BEEF-vdW calculations in VASP 6.6.1 gave the mean nearest-neighbour distance and minimum direct gap listed here for 9 crystals that contain titanium. Unlike the other columns, the mean atomic mass is taken from the formula.

| crystal | mean atomic mass (u) | mean nearest-neighbour distance (Å) | minimum direct gap (eV) |
|---|---|---|---|
| TiO2 (Fd-3m) | 26.6 | 1.824 | 3.21 |
| HfTiGe2O8 (I-4) | 41.6 | 1.843 | 2.60 |
| TiO2 (C2/m) | 26.6 | 1.866 | 2.88 |
| TiO2 (I4_1/amd) | 26.6 | 1.954 | 2.39 |
| TiO2 (rutile) | 26.6 | 1.966 | 1.81 |
| BaTiO3 (R3m) | 46.6 | 2.057 | 3.11 |
| TiZnCu2Se2S2 (Fmm2) | 57.8 | 2.354 | 0.59 |
| TiFe2Si (Heusler) | 46.9 | 2.464 | 0.44 |
| TiAlAgTe4 (I-4) | 99.0 | 2.681 | 0.95 |

The minimum direct gap ranges from 0.44 eV for TiFe2Si to 3.21 eV for TiO2 (Fd-3m). In most cases, a crystal with a larger minimum direct gap has a smaller mean nearest-neighbour distance. BaTiO3 goes against this: its minimum direct gap is larger than that of HfTiGe2O8 (3.11 eV against 2.60 eV), yet its mean nearest-neighbour distance is larger (2.057 Å against 1.843 Å).